**Crystals that contain silver: Poisson's ratio and Debye temperature**

This table gives the Poisson's ratio and Debye temperature of 9 crystals that contain silver. The values come from PBEsol calculations run in SIESTA.

```
crystal  structure  Poisson's ratio  elastic Debye temperature (K)
NaAgO       P4/mmm             0.27                         341.03
SrAg2S2      P-3m1             0.31                         270.00
AgInTe2       R-3m             0.33                         204.04
LiAg7        Fm-3m             0.34                         252.89
Cu2AgRh       P2/m             0.35                         341.49
CuAg2Rh       Cmmm             0.35                         311.98
AgPd3         Cmmm             0.36                         295.26
AlCuAg        Imm2             0.36                         319.25
Ag2I3         R-3c             0.44                          87.56
```

The highest Poisson's ratio in the table belongs to Ag2I3, at 0.44. The lowest belongs to NaAgO, at 0.27. The Debye temperature and the Poisson's ratio show no clear relation in this table. NaAgO and Cu2AgRh agree closely in Debye temperature, with 341.03 K and 341.49 K. They differ clearly in Poisson's ratio, with 0.27 and 0.35.